Values of density, lattice parameter a and minimum direct gap for a set of crystals with the half-Heusler structure

Below are the density, lattice parameter a and minimum direct gap of 9 crystals with the half-Heusler structure, all calculated with WC in Quantum ESPRESSO 7.5.

```
crystal  density (g/cm³)  a (Å)  minimum direct gap (eV)
VFeSb               8.06   5.73                      1.0
ZrTeO               6.19   6.32                      0.9
ZrSeO               5.93   5.93                      1.3
NbFeSb              8.75   5.90                      1.2
HfCoBi             12.85   6.13                      1.3
ZrSO                4.92   5.73                      1.5
ScPtSb              9.52   6.32                      0.8
LiMgP               1.91   6.00                      2.3
LiZnP               3.72   5.69                      1.5
```

In terms of minimum direct gap, the range runs from 0.8 eV for ScPtSb up to 2.3 eV for LiMgP. Broadly speaking, a crystal with a higher density has a smaller minimum direct gap, but the pattern is not strict.

HfCoBi doesn't follow this. Its density is higher than that of ZrTeO (12.85 g/cm³ against 6.19 g/cm³), yet its minimum direct gap, 1.3 eV, is larger than the 0.9 eV of ZrTeO. In the series ZrSO 1.5 eV, ZrSeO 1.3 eV, ZrTeO 0.9 eV, only one element changes, moving down its group, and the minimum direct gap goes down every time. A mean minimum direct gap of 1.0 eV holds for the 3 crystals that contain antimony, compared with 1.5 eV for the others.